Below you'll find band gaps for 10 crystals that contain potassium. These are calculated values. I used VASP 6.6.1 with rev-vdW-DF2. The structures were relaxed with PBEsol before these calculations. The mean atomic mass follows from the formula alone. The calculations don't give it.

```
crystal     structure  mean atomic mass (u)  band gap (eV)
KH          rock salt                  20.1           3.40
K4PCl            R-3m                  37.1           0.00
K2AgPdF6        Fm-3m                  40.6           0.00
K4TaAlCl12       R-3m                  43.9           1.28
K4PBr            R-3m                  44.5           0.00
K2TaNbO6           Pm                  44.8           1.99
KNbS3            Amm2                  45.6           0.00
KSbO2            R-3m                  48.2           0.18
KLiTe          P4/nmm                  57.9           2.53
KBiO2            R-3m                  70.0           0.93
```

K4PBr and K2TaNbO6 are close in mean atomic mass (44.5 u, 44.8 u) but not in band gap (0.00 eV, 1.99 eV). There is no clear trend between mean atomic mass and band gap in these crystals.